### Minimum direct gaps of crystals that contain arsenic

Here you will find calculated values of the minimum direct gaps for 9 crystals that contain arsenic. The calculations were done with PBE+SOC in SIESTA. The crystal structures had been relaxed with PBEsol before these calculations were made. Please keep in mind that the mean atomic mass follows from the formula alone and did not come out of the calculations.

| crystal | structure | mean atomic mass (u) | minimum direct gap (eV) |
|---|---|---|---|
| AlBSbAs | R3m | 58.6 | 1.26 |
| AlGa3As3P | Pm | 61.5 | 0.97 |
| Ga2AsP | P3m1 | 61.3 | 0.81 |
| AlBAsN | R3m | 31.7 | 0.69 |
| NaZnAs | P4/nmm | 54.4 | 0.45 |
| GaAs | zinc blende | 72.3 | 0.41 |
| AlGaSbAs | R3m | 73.3 | 0.39 |
| Ga2In4As3P3 | Cm | 76.4 | 0.28 |
| Ga3InAs3P | Pm | 72.5 | 0.27 |

In most cases, a crystal whose mean atomic mass is higher has a minimum direct gap that is smaller, although there are exceptions. Compare AlGa3As3P with NaZnAs. Although AlGa3As3P has the higher mean atomic mass (61.5 u, against 54.4 u for NaZnAs), its minimum direct gap of 0.97 eV is larger than the 0.45 eV of NaZnAs. The minimum direct gap ranges from 0.27 eV for Ga3InAs3P to 1.26 eV for AlBSbAs.